### Energy above the bulk and band gap for sheets that contain sulfur

The table below gives calculated energy above the bulk and band gap for 10 sheets that contain sulfur, obtained with r2SCAN+D3(BJ) as implemented in VASP.

```
crystal              form  energy above the bulk (J/m²)  band gap (eV)
Cu2Bi2SeSO2      2 layers                         2.571           0.00
ZrTaSe2S2    single layer                         0.410           0.00
HfSnS4       single layer                         0.297           0.71
NbS2             4 layers                         0.469           0.00
WMo3Se4S4    single layer                         0.465           1.70
Pt2Sn3S10        2 layers                         0.322           1.73
In3Se2S          2 layers                         0.264           1.58
MoTeS            3 layers                         0.688           0.00
Nb2CS2           2 layers                         0.515           0.00
Sn4Se5S3         2 layers                         0.313           1.11
```

- As a rule, though not without exception, a higher energy above the bulk is accompanied by a smaller band gap in this set.
- WMo3Se4S4 and HfSnS4 go against this tendency. The energy above the bulk of WMo3Se4S4 is higher (0.465 J/m² compared with 0.297 J/m²), but its band gap, at 1.70 eV, is larger than the 0.71 eV of HfSnS4.
- Likewise, Pt2Sn3S10 has a higher energy above the bulk than In3Se2S (0.322 J/m² versus 0.264 J/m²), whilst its band gap is larger (1.73 eV versus 1.58 eV).
- The values of energy above the bulk span from 0.264 J/m² (In3Se2S) up to 2.571 J/m² (Cu2Bi2SeSO2).